Computed maximum atomic spin moment, density of states near the Fermi level and degree of spin polarisation near the Fermi level of crystals of two elements

For 6 crystals of two elements, the maximum atomic spin moment, density of states near the Fermi level and degree of spin polarisation near the Fermi level were calculated with PBE+D2 in Quantum ESPRESSO. The results are given below. Geometries come from a prior relaxation with PBEsol.

| crystal | max. spin moment of an atom (μB) | DOS within 0.2 eV of the Fermi level (states/eV per atom) | degree of spin polarisation (%) |
|---|---|---|---|
| MnNi3 (Cu3Au type) | 3.1 | 1.0 | 7.7 |
| MnZn3 (Cu3Au type) | 2.7 | 0.5 | 18.3 |
| CoRh (R-3m) | 1.9 | 1.4 | 27.5 |
| CoCu2 (CdI2 type) | 1.6 | 0.8 | 57.5 |
| FeCo2 (P-3m1) | 2.4 | 1.0 | 59.1 |
| VO2 (rutile) | 0.8 | 0.5 | 91.1 |

The degree of spin polarisation near the Fermi level ranges from 7.7 % for MnNi3 to 91.1 % for VO2. As a rule, the maximum atomic spin moment falls as the degree of spin polarisation near the Fermi level rises, although individual crystals deviate. One exception is FeCo2 compared with CoRh. Its degree of spin polarisation near the Fermi level of 59.1 % exceeds the 27.5 % of CoRh, while its maximum atomic spin moment of 2.4 μB is larger than the 1.9 μB of CoRh.